**Calculated lattice parameter a and maximum zone-centre phonon frequency without LO shift of crystals of space group P4mm that contain oxygen**

The lattice parameter a and maximum zone-centre phonon frequency without LO shift given here for 9 crystals of space group P4mm that contain oxygen are calculated values, obtained with rev-vdW-DF2 in VASP 6.6.1.

```
crystal  a (Å)  max. phonon at Γ, no LO shift (cm⁻¹)
LiPO2    3.385                                587.44
LiAsO2   3.648                                593.83
GeSnO2   3.724                                462.06
MgSn3O4  3.870                                624.89
LiBiO2   3.952                                470.06
MgPbO2   3.955                                553.82
CaSnO2   3.971                                456.94
CdSnO2   3.974                                468.16
SrSnO2   4.189                                362.68
```

Values of lattice parameter a extend from 3.385 Å, calculated for LiPO2, up to 4.189 Å, calculated for SrSnO2. Crystals with a larger lattice parameter a tend to have a lower maximum zone-centre phonon frequency without LO shift. One departure is seen for MgPbO2, whose lattice parameter a of 3.955 Å is larger than the 3.724 Å of GeSnO2, while its maximum zone-centre phonon frequency without LO shift of 553.82 cm⁻¹ is higher than the 462.06 cm⁻¹ of GeSnO2. A mean lattice parameter a of 3.662 Å is found for the 3 crystals that contain lithium. The others average 3.947 Å.